**Crystals of space group P2/m: mean nearest-neighbour distance and formation energy**

Below are 9 crystals of space group P2/m with their mean nearest-neighbour distance and formation energy. The values come from PBEsol calculations in GPAW 26.7.0. The mean atomic mass needs no calculation beyond the formula itself.

```
crystal     mean nearest-neighbour distance (Å)  formation energy (eV/atom)  mean atomic mass (u)
WGe4SnO8                                 1.9675                     -1.3764                  51.5
TaPt2WTe8                                2.6969                     -0.1404                 148.0
TiSi3O8                                  1.8058                     -2.7820                  21.7
LiMgHBr2                                 2.3321                     -1.1150                  38.4
Hf2TiN2                                  2.1653                     -1.5843                  86.6
Hf2VC3                                   2.2068                     -0.7022                  74.0
Mg2ZnCu3S6                               2.3913                     -0.6293                  41.4
Ge6SeS5                                  2.6715                     -0.2876                  56.3
TaNbSb4                                  2.8335                     -0.2745                 126.8
```

The largest mean nearest-neighbour distance belongs to TaNbSb4 (2.8335 Å) and the smallest to TiSi3O8 (1.8058 Å). Where the mean nearest-neighbour distance is larger, the formation energy is mostly higher too. The tendency does not hold for LiMgHBr2 and Hf2VC3. Although LiMgHBr2 has the larger mean nearest-neighbour distance of the two (2.3321 Å, 2.2068 Å), its formation energy of -1.1150 eV/atom is lower than the -0.7022 eV/atom of Hf2VC3.